## Point defects in crystals that contain indium, with calculated maximum atomic spin moment and maximum gap near the Fermi level

For 6 point defects in crystals that contain indium we calculated the maximum atomic spin moment and maximum gap near the Fermi level with HSE06, using VASP, and collected the results in the table below. The atomic positions and cell shapes were taken from a prior relaxation with PBE.

\begin{tabular}{lrrrr}
\hline
crystal & crystal structure & defect & max. spin moment of an atom (μB) & max. gap near the Fermi level (eV) \\
\hline
In3AsP2 & Imm2 & As vacancy, cell of 29 atoms & 0.06 & 0.814 \\
AlIn3P4 & Pmm2 & P vacancy (next to 4 In), cell of 31 atoms & 0.07 & 0.618 \\
K2NaInP2 & C2/c & Mg-doped, cell of 24 atoms & 0.08 & 1.595 \\
GaInSe2 & – & Cd-doped, sheet, cell of 36 atoms & 0.14 & 1.203 \\
Cs2InAgCl6 & Fm-3m & 8.33\% Se & 0.56 & 1.119 \\
Sc3Al2InN6 & P3m1 & Fe-doped, cell of 36 atoms & 3.99 & 2.733 \\
\hline
\end{tabular}

- Of the crystals listed, Fe-doped Sc3Al2InN6 has the largest maximum gap near the Fermi level (2.733 eV) and the P vacancy in AlIn3P4 the smallest (0.618 eV).
- Across the table, a larger maximum atomic spin moment tends to go with a larger maximum gap near the Fermi level.
- Compare Cs2InAgCl6 with 8.33% Se with Mg-doped K2NaInP2. Although Cs2InAgCl6 with 8.33% Se has the larger maximum atomic spin moment (0.56 μB, against 0.08 μB), its maximum gap near the Fermi level of 1.119 eV is smaller than the 1.595 eV of Mg-doped K2NaInP2.
- Of the crystals in the table, 3 contain phosphorus. Their maximum gap near the Fermi level averages 1.009 eV, while the other crystals average 1.685 eV.